# Crystals of three elements, with calculated volume per atom, formation energy and net spin moment per atom

Calculations with PBE in VASP 6.6.1 gave the volume per atom, formation energy and net spin moment per atom shown here. The table contains 19 crystals of three elements. The mean atomic mass was taken from the formula, not from the calculations.

\begin{tabular}{lrrrr}
\hline
crystal & volume per atom (Å³) & mean atomic mass (u) & formation energy (eV/atom) & net moment per atom (μB) \\
\hline
Fe6W6C (Fd-3m) & 12.5 & 111.55 & -0.063 & 0.2 \\
Sr2In3Co (P6\_3/mmc) & 26.2 & 96.44 & -0.195 & 0.1 \\
Fe2CoPt (Cmmm) & 12.8 & 91.43 & -0.071 & 1.9 \\
CrNiAg4 (P6\_222) & 16.9 & 90.36 & 0.365 & 0.7 \\
HfCr2Ge2 (P2/c) & 15.2 & 85.55 & -0.208 & 0.0 \\
Fe3Rh20B6 (Fm-3m) & 12.4 & 78.99 & -0.181 & 0.4 \\
GaCoPd (Pnma) & 13.5 & 78.36 & -0.261 & 0.0 \\
Ni9PtRu2 (P4/mmm) & 11.9 & 77.12 & 0.067 & 0.6 \\
Ta6Ni16Si7 (Fm-3m) & 12.2 & 76.60 & -0.604 & 0.0 \\
Li2GdIn (Heusler) & 20.7 & 71.49 & -0.304 & 1.8 \\
Nb2MnP (I-4) & 14.8 & 67.93 & -0.560 & 0.0 \\
ZrCrCo2 (P6\_3mc) & 13.7 & 65.27 & -0.115 & 0.6 \\
NbGa3Ni12 (P4/mmm) & 11.7 & 62.90 & -0.305 & 0.1 \\
Ca3Fe4Ge4 (I-42m) & 18.4 & 57.65 & -0.361 & 0.0 \\
Mn2FeCo (P4/mmm) & 11.4 & 56.16 & 0.034 & 1.8 \\
CrRuB (Pmma) & 10.4 & 54.63 & -0.234 & 0.0 \\
Al5Co3Ni2 (P-6m2) & 13.3 & 42.91 & 0.053 & 0.6 \\
Nb3CrO8 (Immm) & 11.5 & 38.23 & -2.483 & 0.2 \\
Mn2FeP12 (P-1) & 14.7 & 35.83 & -0.365 & 0.0 \\
\hline
\end{tabular}

The highest formation energy in the table belongs to CrNiAg4, at 0.365 eV/atom. The lowest belongs to Nb3CrO8, at -2.483 eV/atom. A higher formation energy tends to go with a larger net spin moment per atom. The rule does not hold for every pair. Fe6W6C and Li2GdIn go against this tendency. Fe6W6C has the higher formation energy of the two (-0.063 eV/atom against -0.304 eV/atom). Yet its net spin moment per atom is smaller (0.2 μB against 1.8 μB). For the 3 crystals that contain niobium, the formation energy averages -1.116 eV/atom. For all others it averages -0.153 eV/atom.